# Density and volume per atom for a set of crystals that contain aluminium

This table gives calculated values of the density and volume per atom for 6 crystals that contain aluminium. The calculations used PBE as implemented in the unnamed code. The column for mean atomic mass is derived from the formula rather than from the calculations.

```
crystal            density (g/cm³)  mean atomic mass (u)  volume per atom (Å³)
YAl3N4 (I-42m)                 3.8                    28                  12.3
ScAl3 (P6/mmm)                 2.6                    31                  20.0
Al3CoNi2 (P-3m1)               5.9                    43                  12.0
Ru2AlC (P6_3/mmc)              8.2                    60                  12.2
Hf3AlN4 (P4/mmm)              11.5                    77                  11.2
Al3InSb4 (I-42m)               4.5                    85                  31.6
```

The density ranges from 2.6 g/cm³ for ScAl3 to 11.5 g/cm³ for Hf3AlN4. There is a tendency for the volume per atom to be smaller where the density is higher. Ru2AlC and Al3CoNi2 go against this tendency. The density of Ru2AlC is higher (8.2 g/cm³ against 5.9 g/cm³), while its volume per atom is larger: 12.2 Å³ against 12.0 Å³. The higher density of Ru2AlC comes from its heavier atoms. Their mean mass is 60 u, compared with 43 u for Al3CoNi2, and this is enough to make up for the larger volume per atom of Ru2AlC, because density is mean atomic mass over volume per atom.